**A table of films with (110) faces that contain oxygen with their ionisation energy, electron affinity and band gap**

We start from a table of 12 films with (110) faces that contain oxygen. The columns give the ionisation energy, electron affinity and band gap, which were obtained from r2SCAN calculations run in VASP. All crystal structures were first relaxed with PBE, and the calculations were then done on those structures.

| crystal | crystal structure | film | ionisation energy (eV) | electron affinity (eV) | band gap (eV) |
|---|---|---|---|---|---|
| CaV2O6(110) | C2/m | 6.9 Å | 7.771 | 4.7 | 3.12 |
| NaAgO(110) | half-Heusler | 6.0 Å | 3.930 | 3.3 | 0.62 |
| Ge2N2O(110) | – | 9 Å, N at the surface | 7.123 | 5.0 | 2.08 |
| Mg3Zn2O5(110) | I4/mmm | 8.6 Å | 5.225 | 2.6 | 2.64 |
| V2Mn2O7(110) | C2/m | 5.1 Å | 6.481 | 4.9 | 1.58 |
| GeSnO4(110) | I4_1md | 9.4 Å | 8.413 | 6.4 | 2.00 |
| HfSiO4(110) | F-43m | 8.7 Å | 6.022 | 5.0 | 1.03 |
| Al2O3(110) | C2/m | 5.7 Å | 7.486 | 2.9 | 4.61 |
| LiGaO2(110) | P4/mmm | 6.4 Å | 5.873 | 4.8 | 1.03 |
| Ta2O5(110) | Cmmm | 14.9 Å | 6.774 | 4.1 | 2.71 |
| Ge6Sb2N4O3(110) | – | 9 Å, Sb at the surface | 5.040 | 4.5 | 0.52 |
| SiO2(110) | I-4 | 12.5 Å | 8.452 | 4.2 | 4.26 |

The largest band gap in the table belongs to Al2O3(110) (4.61 eV). The smallest belongs to Ge6Sb2N4O3(110) (0.52 eV). Comparing the columns, crystals with a larger band gap mostly have a higher ionisation energy as well. A departure from this is found for Mg3Zn2O5(110) and V2Mn2O7(110). Although the band gap of Mg3Zn2O5(110) is larger (2.64 eV versus 1.58 eV), its ionisation energy is lower (5.225 eV versus 6.481 eV). Likewise, compare Ta2O5(110) with GeSnO4(110). Although Ta2O5(110) has the larger band gap of the two (2.71 eV against 2.00 eV), its ionisation energy is lower (6.774 eV against 8.413 eV).